The following table summarises the outward shift of the neighbours, defect formation energy and maximum gap near the Fermi level obtained so far for 10 point defects in crystals that contain germanium. Every value comes from a calculation with PBE, run in VASP 6.6.1.

```
crystal     crystal structure                                                       defect  mean outward shift of neighbours (Å)  defect formation energy (eV)  max. gap near the Fermi level (eV)
HfGeO4                 I4_1/a                                 Ge vacancy, cell of 23 atoms                                 0.180                          10.5                                3.39
Si3Ge3N8                  P-6                          Ge-on-Si antisite, cell of 28 atoms                                 0.082                           2.5                                2.99
Si2GeN4                   R3m                   Ge vacancy (4-fold site), cell of 27 atoms                                 0.136                           7.7                                2.20
SiGeSnN4               P2_1/m                          Ge-on-Si antisite, cell of 28 atoms                                 0.086                           2.3                                1.52
TiGeO4                   Cmmm                                 Ge vacancy, cell of 23 atoms                                 0.209                          10.1                                1.48
SiGe2SnO8                Pmmm                   O vacancy (next to 1 Si), cell of 35 atoms                                 0.171                           3.3                                1.48
SiGe5N8                   I-4                   Ge vacancy (site 1 of 2), cell of 27 atoms                                 0.048                           7.6                                1.21
SiGe                   Pmc2_1  Ge-on-Si antisite (next to 3 Ge and 1 Si), cell of 24 atoms                                 0.045                           0.0                                0.57
GeSnO4                 P2_1/c                          Ge-on-Sn antisite, cell of 24 atoms                                -0.107                           0.9                                0.32
Si2Ge3SnN8                 Pm             N-on-Ge antisite (site 2 of 3), cell of 28 atoms                                 0.014                           7.6                                0.29
```

The table suggests that a larger outward shift of the neighbours goes, more often than not, with a higher defect formation energy. The comparison between the Ge-on-Si antisite in SiGeSnN4 and the N-on-Ge antisite in Si2Ge3SnN8 runs the other way. Although the outward shift of the neighbours of the Ge-on-Si antisite in SiGeSnN4 is larger, at 0.086 Å against 0.014 Å, its defect formation energy is lower, at 2.3 eV against 7.6 eV. Of all the entries, the Ge vacancy in HfGeO4 shows the highest defect formation energy, namely 10.5 eV, and the Ge-on-Si antisite in SiGe the lowest, namely 0.0 eV.

The defects are taken to be neutral, and the energies quoted assume that atoms are exchanged with the pure elements.